**Table of maximum atomic spin moment and maximum gap near the Fermi level for point defects in crystals that contain chlorine**

Using GPAW with PBE+D3(BJ), I obtained maximum atomic spin moment and maximum gap near the Fermi level for 9 point defects in crystals that contain chlorine. These are listed in the table.

```
crystal    crystal structure                                              defect  max. spin moment of an atom (μB)  max. gap near the Fermi level (eV)
MnCl2               P4_2/nmc                          Cu-doped, cell of 24 atoms                               4.1                               1.828
NiCl2                   R-3m  7.14% Se, −4.5% biaxial strain in the (0001) plane                               1.4                               0.426
NbSbI4Cl4               Imm2    Nb-on-I antisite (1-fold site), cell of 30 atoms                               0.6                               0.269
BiSCl                   Pnma                  S-on-Cl antisite, cell of 24 atoms                               0.4                               1.323
MgCl2              CdI2 type                          Ag-doped, cell of 27 atoms                               0.3                               4.276
NbCl4                   C2/m                          Te-doped, cell of 30 atoms                               0.3                               0.604
ZrCl4                   P2/c          Cl vacancy (2-fold site), cell of 29 atoms                               0.3                               2.827
HfNCl                   R-3m                    F interstitial, cell of 25 atoms                               0.2                               2.037
MgZnCl4                 P2/m                        Zn vacancy, cell of 23 atoms                               0.2                               4.325
```

In most cases a larger maximum atomic spin moment goes along with a smaller maximum gap near the Fermi level. This does not hold for Cu-doped MnCl2 and the Nb-on-I antisite in NbSbI4Cl4. Although Cu-doped MnCl2 has the larger maximum atomic spin moment (4.1 μB against 0.6 μB), its maximum gap near the Fermi level of 1.828 eV is larger than that of the Nb-on-I antisite in NbSbI4Cl4, 0.269 eV.